**Computed surface energy, net spin moment per atom and density of states near the Fermi level across films that contain copper**

Here are calculated values for 10 films that contain copper, covering surface energy, net spin moment per atom and density of states near the Fermi level, obtained with PBEsol using VASP.

```
crystal,crystal structure,film,surface energy (J/m²),net moment per atom (μB),DOS within 0.2 eV of the Fermi level (states/eV per atom)
MnCu2Sn(001),Cmcm,8.6 Å,1.2,0.93,0.50
LiCu2F5(001),Cmcm,14.6 Å,0.3,0.25,0.32
Co2Cu(10-10),P-3m1,4.3 Å,2.6,1.16,1.05
CoNiCu2(110),Pmmm,4.1 Å,1.9,0.59,1.16
FeCu(110),P4/mmm,5.2 Å,2.2,1.43,1.09
AlCo2Cu2(110),Imm2,6.2 Å,1.8,0.55,0.79
CoNiCu(110),I4mm,8.7 Å,2.4,0.78,1.02
CoCu4(100),C2/m,10.9 Å,2.1,0.29,0.82
Ni3Cu4(100),C2/m,4.1 Å,2.1,0.14,1.25
Mn2CuSn(100),Ama2,8.6 Å,1.4,1.39,0.79
```

There is a general tendency for the density of states near the Fermi level to be higher where the surface energy is higher, with some exceptions. One pair that goes against the trend is Co2Cu(10-10) and Ni3Cu4(100). The surface energy is 2.6 J/m² for Co2Cu(10-10) and 2.1 J/m² for Ni3Cu4(100), while the density of states near the Fermi level is 1.05 states/eV per atom and 1.25 states/eV per atom, so the density of states near the Fermi level of Co2Cu(10-10) is lower despite its higher surface energy. Taking only the 5 crystals that contain cobalt, the average surface energy is 2.2 J/m², compared with 1.4 J/m² for those that do not.